Computed formation energy, density and mean nearest-neighbour distance for a set of crystals that contain zirconium

For 15 crystals that contain zirconium, the table reports formation energy, density and mean nearest-neighbour distance as obtained from calculations with r2SCAN+D3(BJ). These calculations were carried out in the unnamed plane-wave code.

| crystal | structure | formation energy (eV/atom) | density (g/cm³) | mean nearest-neighbour distance (Å) |
|---|---|---|---|---|
| ZrHf2TiO8 | C222 | −3.636 | 6.466 | 2.004 |
| Sr2ZrTiO6 | I4/m | −3.563 | 5.330 | 2.100 |
| Zr3TiO8 | Pm-3m | −3.544 | 5.939 | 2.142 |
| SrCaZrTiO6 | I-4 | −3.538 | 4.862 | 2.079 |
| ZrSiO4 | I4_1/amd | −3.461 | 4.665 | 1.706 |
| Zr2HfWO8 | P-4m2 | −3.193 | 8.660 | 2.071 |
| ZrGeO4 | I4_1/amd | −2.815 | 5.387 | 1.804 |
| BaSrZrPdO6 | F-43m | −2.667 | 6.493 | 2.169 |
| ZrTi3Se4S4 | Cm | −1.496 | 4.330 | 2.478 |
| ZrSe2 | P2_1/c | −1.491 | 5.938 | 2.670 |
| Zr2HfTe2Se2S2 | C2 | −1.481 | 5.703 | 2.648 |
| ZrHfSn2S8 | Pm | −1.216 | 4.609 | 2.541 |
| ZrTiSe6 | Pm | −1.095 | 5.578 | 2.497 |
| ZrSnSe4 | P-3m1 | −1.009 | 5.616 | 2.700 |
| ZrHf4Ta3Si8 | Pmm2 | −0.408 | 9.743 | 2.625 |

Across the table, the mean nearest-neighbour distance is largest for ZrSnSe4 and smallest for ZrSiO4. The two values are 2.700 Å and 1.706 Å. In most cases, a higher formation energy goes with a larger mean nearest-neighbour distance. The trend does not hold for ZrGeO4 relative to Sr2ZrTiO6. The formation energy is higher for ZrGeO4 (−2.815 eV/atom) than for Sr2ZrTiO6 (−3.563 eV/atom). The mean nearest-neighbour distance of ZrGeO4 (1.804 Å) is nonetheless smaller than that of Sr2ZrTiO6 (2.100 Å).